**Density of states near the Fermi level, mean nearest-neighbour distance and surface energy of films that contain titanium**

Below, the density of states near the Fermi level, mean nearest-neighbour distance and surface energy of 7 films that contain titanium are shown. These values were obtained from LDA calculations in VASP.

| crystal | crystal structure | film | DOS within 0.2 eV of the Fermi level (states/eV per atom) | mean nearest-neighbour distance (Å) | surface energy (J/m²) |
|---|---|---|---|---|---|
| HfTiC2(11-20) | R-3m | 7.8 Å | 0.4 | 2.123 | 3.996 |
| Hf3TiC4(11-20) | R-3m | 6.4 Å | 0.3 | 2.091 | 3.905 |
| MgTiB4(11-20) | P6/mmm | 7.5 Å | 0.4 | 1.900 | 3.713 |
| TiVCo2Si2(010) | P2_1/m | 3.6 Å | 1.0 | 2.268 | 2.771 |
| TiFeCoRe(110) | P4mm | 4.2 Å | 1.3 | 2.380 | 2.648 |
| TiSi2(010) | Fddd | 8.1 Å | 0.5 | 2.479 | 2.260 |
| HfTi2(110) | C2/m | 8.6 Å | 1.4 | 2.732 | 2.217 |

At the top of the range in density of states near the Fermi level stands HfTi2(110), with 1.4 states/eV per atom. At the bottom stands Hf3TiC4(11-20), with 0.3 states/eV per atom. On the whole, the density of states near the Fermi level is higher in crystals whose mean nearest-neighbour distance is larger. The trend is not without exceptions. Hf3TiC4(11-20) is an exception. Its mean nearest-neighbour distance is larger than that of MgTiB4(11-20) (2.091 Å against 1.900 Å). Yet its density of states near the Fermi level, 0.3 states/eV per atom, is lower than that of MgTiB4(11-20), 0.4 states/eV per atom.